**Table of maximum atomic spin moments for crystals that contain carbon**

The maximum atomic spin moments of 9 crystals that contain carbon were calculated with LAK, using VASP, and are given in the table. The input structures are PBEsol relaxed structures. Mean atomic mass is taken from the formula alone.

\begin{tabular}{lrrr}
\hline
crystal & structure & max. spin moment of an atom (μB) & mean atomic mass (u) \\
\hline
FeCO3 & R-3c & 3.7 & 23 \\
CoCO3 & R-3c & 2.7 & 24 \\
CrW2As2C & Amm2 & 2.3 & 97 \\
Cr4AlPbC2 & P-6m2 & 2.5 & 58 \\
AlFe3C & Pm-3m & 2.2 & 41 \\
VWCN & I-4m2 & 1.5 & 65 \\
Ta2NbCr3C6 & Pmmm & 2.6 & 57 \\
VGeSnC & P3m1 & 2.5 & 64 \\
ZnFe3C & Pm-3m & 2.5 & 49 \\
\hline
\end{tabular}

FeCO3 has the largest maximum atomic spin moment at 3.7 μB. VWCN has the smallest maximum atomic spin moment at 1.5 μB. Mean atomic mass tends to be lower where maximum atomic spin moment is larger. One exception: the maximum atomic spin moment of Cr4AlPbC2 is larger than that of AlFe3C, 2.5 μB against 2.2 μB, yet its mean atomic mass, 58 u, is higher than 41 u.